Computed surface energy relative to the bulk and H2 and band gap for films with (10-10) faces

For 6 films with (10-10) faces, the table gives the surface energy relative to the bulk and H2 and band gap as obtained from PBE calculations carried out with GPAW.

| crystal | crystal structure | film | surface energy against bulk and H2 (J/m²) | band gap (eV) |
|---|---|---|---|---|
| Ge(10-10) | R-3 | 9.4 Å, H-capped | 0.4 | 0.325 |
| SiGe(10-10) | R-3m | 5.7 Å, H-capped | 0.3 | 1.590 |
| GeSn(10-10) | P-3m1 | 7.6 Å, H-capped | 0.3 | 0.000 |
| Si3Sn(10-10) | P-3m1 | 3.5 Å, H-capped | 0.1 | 1.136 |
| SiC(10-10) | P6_3mc | 5.4 Å, H-capped | -0.1 | 3.155 |
| C(10-10) | P6_3/mmc | 17.4 Å, H-capped | -0.7 | 1.900 |

The highest surface energy relative to the bulk and H2 in the table belongs to Ge(10-10) (0.4 J/m²), the lowest to C(10-10) (-0.7 J/m²). There is a general tendency in the table for the band gap to be smaller when the surface energy relative to the bulk and H2 is higher. Ge(10-10) and GeSn(10-10) show that the rule can fail. The surface energy relative to the bulk and H2 is higher for Ge(10-10) (0.4 J/m²) than for GeSn(10-10) (0.3 J/m²), whereas the band gap is larger for Ge(10-10) (0.325 eV) than for GeSn(10-10) (0.000 eV). Taking the 3 crystals that contain germanium as one group and the rest as another, the mean surface energy relative to the bulk and H2 comes to 0.3 J/m² and -0.2 J/m².